## Crystals that contain tellurium: band gaps

Calculations with r2SCAN in VASP 6.6.1 gave the band gaps of 10 crystals that contain tellurium, which are collected in this table. The crystal structures had been relaxed with LDA before these calculations. The mean atomic mass in the table was not a result of the calculations but followed from the formula. These calculations did not establish that all of the crystals can be made. Some of them have been described only on paper.

| crystal | structure | band gap (eV) | mean atomic mass (u) |
|---|---|---|---|
| Hg2SnTeSe2 | I4/mmm | 0.00 | 134.24 |
| BaSrTe2O6 | Pm | 2.14 | 57.61 |
| ZnTe | zinc blende | 2.16 | 96.49 |
| Sc2GeTe3Se | Imm2 | 0.24 | 89.19 |
| Li2TeO3 | Cc | 3.07 | 31.58 |
| In2HgTe4 | I-4 | 1.04 | 134.38 |
| HgCdTe2 | P4/mmm | 0.00 | 142.05 |
| Pb3TeSeS | P3m1 | 0.59 | 143.37 |
| Na2TeH2O | Pm | 1.53 | 31.93 |
| KTlTeCl6 | F-43m | 2.46 | 64.86 |

A mean band gap of 0.28 eV was found for the 3 crystals that contain selenium, compared with 1.77 eV for the remaining ones. In most cases, a larger band gap went with a lower mean atomic mass.

The tendency did not hold for Pb3TeSeS and Hg2SnTeSe2. Pb3TeSeS had a band gap of 0.59 eV and a mean atomic mass of 143.37 u, while Hg2SnTeSe2 had 0.00 eV and 134.24 u, so the larger band gap came with the higher mean atomic mass. Another exception concerned ZnTe and Na2TeH2O. Although ZnTe had the larger band gap, at 2.16 eV against 1.53 eV, its mean atomic mass was higher, at 96.49 u against 31.93 u for Na2TeH2O.